### Calculated values of change in volume per atom and distance to the site's neighbours for point defects in crystals that contain zirconium

In the table that follows, 12 point defects in crystals that contain zirconium are listed together with their change in volume per atom and distance to the site's neighbours. These values were not measured but calculated, with PBE in Quantum ESPRESSO.

```
crystal     crystal structure                      defect  change in volume (%)  mean distance to neighbours (Å)
BaZrO3       cubic perovskite  Fe-doped, cell of 40 atoms                 -2.02                           2.0338
Zr4H7O                  P-43m  Nb-doped, cell of 24 atoms                 -1.70                           2.0351
Zr3N4                   Fd-3m                    4.17% Al                 -0.92                           2.0129
ZrSiC2                   P3m1                    8.33% Nb                 -0.59                           2.0567
ZrHfO4                   Cmmm  Sc-doped, cell of 24 atoms                  0.23                           2.1342
Zr3NbN4                I4/mmm                     6.25% O                  0.28                           2.3810
ZrNbO4                  P-4m2   N-doped, cell of 24 atoms                  0.41                           1.9732
ZrTiO4                  I-4m2                    11.1% Pd                  0.44                           2.0404
KZrCuS3                  Cmcm  Zn-doped, cell of 36 atoms                  0.51                           2.3198
Ba2SrZr3O9              P-3m1  Cs-doped, cell of 30 atoms                  0.90                           3.0460
Ba3ZrTi2O9               Amm2                     5.56% P                  4.89                           2.4075
Zr3C2                     R3m                      25% Si                  7.08                           2.8770
```

Among the crystals of the table, Cs-doped Ba2SrZr3O9 had the largest distance to the site's neighbours, at 3.0460 Å, and N-doped ZrNbO4 the smallest, at 1.9732 Å. As a tendency, the distance to the site's neighbours increased along with the change in volume per atom across the table. An exception was found in N-doped ZrNbO4 and Nb-doped Zr4H7O. Although the change in volume per atom was larger for N-doped ZrNbO4 (0.41 %) than for Nb-doped Zr4H7O (-1.70 %), the distance to the site's neighbours of N-doped ZrNbO4 was smaller: 1.9732 Å against 2.0351 Å.